# Ionisation energy, minimum direct gap and mean nearest-neighbour distance of films that contain copper

The table lists the ionisation energy, minimum direct gap and mean nearest-neighbour distance of 6 films that contain copper. All values were calculated with r2SCAN+D3(BJ) in the unnamed code.

| crystal | crystal structure | film | ionisation energy (eV) | minimum direct gap (eV) | mean nearest-neighbour distance (Å) |
|---|---|---|---|---|---|
| InCuSe2(110) | I-42d | 10.2 Å | 5.125 | 0.81 | 2.42 |
| ScGaCu2O4(11-20) | P-3m1 | 4.6 Å | 4.302 | 1.16 | 1.85 |
| LiCuS(11-20) | P6_3/mmc | 9.7 Å | 5.682 | 2.79 | 2.29 |
| CuScO2(11-20) | P6_3/mmc | 6.5 Å | 4.320 | 2.52 | 1.86 |
| AlCuO2(10-10) | P6_3/mmc | 4.9 Å | 4.784 | 2.71 | 1.83 |
| ScInCu2O4(11-20) | P-3m1 | 4.9 Å | 4.285 | 0.75 | 1.87 |

The ionisation energy and the minimum direct gap tend to rise together. A crystal with a higher ionisation energy usually has a larger minimum direct gap too. InCuSe2(110) does not fit the trend when compared with CuScO2(11-20). It has the higher ionisation energy of the two (5.125 eV and 4.320 eV). However, its minimum direct gap is smaller (0.81 eV and 2.52 eV). ScGaCu2O4(11-20) and CuScO2(11-20) have almost the same ionisation energy, 4.302 eV and 4.320 eV. But their minimum direct gap is clearly different: 1.16 eV for ScGaCu2O4(11-20) and 2.52 eV for CuScO2(11-20). We split the table into two groups. The 3 crystals that contain scandium have a mean ionisation energy of 4.302 eV. The others average 5.197 eV. LiCuS(11-20) has the highest ionisation energy in the table, at 5.682 eV. ScInCu2O4(11-20) has the lowest ionisation energy, at 4.285 eV.